This table gives computed band gaps for 6 crystals of space group P2_1. The calculations used LAK as implemented in VASP 6.6.1. All structures had been relaxed with PBE before these calculations. The mean atomic mass is not a computed result. It follows directly from the chemical formula.

| crystal | band gap (eV) | mean atomic mass (u) |
|---|---|---|
| ZrHfO4 | 4.3 | 56 |
| ZrTiSe4 | 0.5 | 76 |
| ZrTiO4 | 3.1 | 34 |
| Mn2AlAs | 0.0 | 53 |
| ZrTiS4 | 0.8 | 45 |
| Mn2AlP | 0.0 | 42 |

No systematic dependence of the mean atomic mass on the band gap appears in these data. Along the series ZrTiO4 3.1 eV, ZrTiS4 0.8 eV, ZrTiSe4 0.5 eV, one element moves down its group. The band gap falls at each step.